Below are 12 crystals of space group P-62m. The Young's modulus, mean nearest-neighbour distance and elastic constant C12 in the table come from PET-OMat-S calculations run in UPET 0.3.1.

```json
[
  {"crystal": "ZrHfSn", "Young's modulus (GPa)": 131.0, "mean nearest-neighbour distance (Å)": 2.926, "C12 (GPa)": 78.65},
  {"crystal": "Hf6Ga2W", "Young's modulus (GPa)": 102.0, "mean nearest-neighbour distance (Å)": 2.828, "C12 (GPa)": 83.00},
  {"crystal": "Li6CoBi2", "Young's modulus (GPa)": 35.2, "mean nearest-neighbour distance (Å)": 2.796, "C12 (GPa)": 23.07},
  {"crystal": "Zr6Sn2B", "Young's modulus (GPa)": 153.1, "mean nearest-neighbour distance (Å)": 2.794, "C12 (GPa)": 65.37},
  {"crystal": "YAlPt", "Young's modulus (GPa)": 93.3, "mean nearest-neighbour distance (Å)": 2.780, "C12 (GPa)": 73.45},
  {"crystal": "Hf6Sn2B", "Young's modulus (GPa)": 157.7, "mean nearest-neighbour distance (Å)": 2.759, "C12 (GPa)": 61.10},
  {"crystal": "ZrTiSi", "Young's modulus (GPa)": 178.4, "mean nearest-neighbour distance (Å)": 2.674, "C12 (GPa)": 80.80},
  {"crystal": "TiAgGe", "Young's modulus (GPa)": 109.9, "mean nearest-neighbour distance (Å)": 2.637, "C12 (GPa)": 83.38},
  {"crystal": "Sc3Al3Ga2Ni", "Young's modulus (GPa)": 164.8, "mean nearest-neighbour distance (Å)": 2.630, "C12 (GPa)": 42.21},
  {"crystal": "Ti6Sn2B", "Young's modulus (GPa)": 168.6, "mean nearest-neighbour distance (Å)": 2.556, "C12 (GPa)": 71.96},
  {"crystal": "Ti12Si4BC", "Young's modulus (GPa)": 231.9, "mean nearest-neighbour distance (Å)": 2.481, "C12 (GPa)": 82.01},
  {"crystal": "NbCoB", "Young's modulus (GPa)": 347.4, "mean nearest-neighbour distance (Å)": 2.283, "C12 (GPa)": 141.65}
]
```

The Young's modulus and the mean nearest-neighbour distance tend to move in opposite directions in this table. ZrHfSn has a higher Young's modulus than YAlPt (131.0 GPa vs. 93.3 GPa), yet the mean nearest-neighbour distance of ZrHfSn is larger: 2.926 Å vs. 2.780 Å.

The Young's modulus has no monotonic trend down the group in Ti6Sn2B 168.6 GPa, Zr6Sn2B 153.1 GPa, Hf6Sn2B 157.7 GPa. Averaged over the 5 entries that contain boron, the Young's modulus is 211.7 GPa. The remaining crystals average 116.4 GPa.